**Band gap, mean nearest-neighbour distance and density of crystals that contain lutetium**

The table lists 11 crystals that contain lutetium. For each one it gives the band gap, mean nearest-neighbour distance and density. All values were calculated with PBE in Quantum ESPRESSO.

```
crystal             band gap (eV)  mean nearest-neighbour distance (Å)  density (g/cm³)
KLuTeS (R3m)                 1.33                               2.9461             5.26
LaLuS3 (P2_1/m)              1.90                               2.7346             5.52
LuTaSi2O8 (I-4m2)            3.52                               1.7195             6.85
Lu2AlGaO6 (Cm)               3.48                               1.9307             7.58
LaLuGa2O6 (P4/mmm)           3.18                               2.0741             7.96
Lu4ZrSe4O4 (C2/m)            0.62                               2.3456             7.97
LuAl2BiO6 (P4/mmm)           2.81                               2.0164             8.53
Lu2SO2 (P-3m1)               3.08                               2.3199             9.06
LuSe (rock salt)             0.00                               2.8073             9.53
LuTaO4 (Pc)                  3.74                               1.9579             9.56
LuN (P6_3/mmc)               0.81                               2.2455            10.11
```

Compare the band gap and mean nearest-neighbour distance columns. Mostly, where the band gap is larger, the mean nearest-neighbour distance is smaller. Not all crystals follow it. KLuTeS has a larger band gap than Lu4ZrSe4O4, 1.33 eV versus 0.62 eV. Its mean nearest-neighbour distance, however, is larger: 2.9461 Å versus 2.3456 Å. LaLuS3 and LuN are also an exception. LaLuS3 has the larger band gap (1.90 eV against 0.81 eV). But its mean nearest-neighbour distance is larger: 2.7346 Å against 2.2455 Å.